# Calculated values of elastic constant C12, elastic constant C33, mean nearest-neighbour distance and elastic constant C11 across crystals that contain boron

This table summarises the elastic constant C12, elastic constant C33, mean nearest-neighbour distance and elastic constant C11 of 8 crystals that contain boron. Each value comes from a SevenNet-l3i5 calculation run in SevenNet.

| crystal | structure | C12 (GPa) | C33 (GPa) | mean nearest-neighbour distance (Å) | C11 (GPa) |
|---|---|---|---|---|---|
| ZnPd6BBi | P-6 | 140.7 | 162.08 | 2.459 | 147 |
| Nb4BPS2 | P-3m1 | 91.8 | 232.61 | 2.423 | 202 |
| ZrIr3B2 | P6/mmm | 202.2 | 311.68 | 2.363 | 377 |
| TiB2 | P6/mmm | 154.7 | 349.25 | 1.962 | 556 |
| TiMo2B6 | R-3m | 245.0 | 351.88 | 1.966 | 471 |
| MgFeB4 | P6/mmm | 140.0 | 381.90 | 1.932 | 403 |
| Nb4BPO2 | P-3m1 | 202.0 | 393.42 | 2.303 | 310 |
| Al2GaB2N5 | R3m | 404.3 | 566.49 | 1.709 | 180 |

There is a broad tendency for a larger mean nearest-neighbour distance to go with a lower elastic constant C33. The tendency does not hold for Nb4BPO2 and TiB2. The mean nearest-neighbour distance is 2.303 Å for Nb4BPO2 and 1.962 Å for TiB2, while the elastic constant C33 is 393.42 GPa and 349.25 GPa respectively, so the elastic constant C33 of Nb4BPO2 is higher.